Each row is one of 12 sheets that contain platinum, with its calculated layer spacing and mean nearest-neighbour distance. The method was MACE-MPA-0+D3(BJ), and the program was MACE 0.3.16.

```
crystal                            form  layer spacing (Å)  mean nearest-neighbour distance (Å)
PtS2                           3 layers               4.93                                 2.40
Pt2SnSe3S3                     2 layers               5.58                                 2.45
HfPt2Se6                       2 layers               6.02                                 2.54
PdPtCl4                        2 layers               4.93                                 2.32
PtO2        parallel, O over a deeper O               4.24                                 2.05
PtSiTeSe2S                     2 layers               5.80                                 2.43
PtSnS4                         2 layers               5.34                                 2.44
PtSnSe2S2                      2 layers               5.66                                 2.48
HfPtSe3S                       2 layers               5.85                                 2.50
HfPtS4                         2 layers               5.61                                 2.44
ZrPtSe2S2                      2 layers               5.80                                 2.48
HfPtSe2S2                      2 layers               6.02                                 2.48
```

Layer spacing and mean nearest-neighbour distance go together, as a rule. A larger layer spacing mostly comes with a larger mean nearest-neighbour distance. Compare PtSiTeSe2S with Pt2SnSe3S3. The layer spacing is 5.80 Å for PtSiTeSe2S and 5.58 Å for Pt2SnSe3S3. The mean nearest-neighbour distance is 2.43 Å and 2.45 Å. So PtSiTeSe2S has the larger layer spacing and yet the smaller mean nearest-neighbour distance. The 7 crystals that contain selenium have a mean layer spacing of 5.82 Å. The others average 5.01 Å.